# Computed work function and density of states near the Fermi level for a set of films with (11-20) faces

The table below lists the work function and density of states near the Fermi level of 10 films with (11-20) faces, calculated with PBE in Quantum ESPRESSO.

| crystal | crystal structure | film | work function (eV) | DOS within 0.2 eV of the Fermi level (states/eV per atom) |
|---|---|---|---|---|
| Ti2PBr(11-20) | P-6m2 | 8.4 Å | 4.03 | 0.866 |
| TiInAs2(11-20) | P3m1 | 8.4 Å | 4.70 | 0.621 |
| RhRu(11-20) | R-3m | 8.1 Å | 4.37 | 1.530 |
| MoC(11-20) | WC type | 10.2 Å | 4.24 | 0.454 |
| NiHI(11-20) | P6_3/mmc | 11.1 Å | 5.22 | 0.643 |
| CuPt(11-20) | R-3m | 4.1 Å | 4.93 | 1.298 |
| PtRh(11-20) | R-3m | 8.3 Å | 5.07 | 1.890 |
| TiAl2CoNi2(11-20) | P3m1 | 8.2 Å | 4.54 | 0.747 |
| HfWN2(11-20) | P-6m2 | 5.9 Å | 4.12 | 0.690 |
| CdNiSe2(11-20) | R3m | 6.1 Å | 4.99 | 0.767 |

The work function does not appear to follow the density of states near the Fermi level in any consistent way here. The highest density of states near the Fermi level in the table belongs to PtRh(11-20), at 1.890 states/eV per atom, and the lowest to MoC(11-20), at 0.454 states/eV per atom.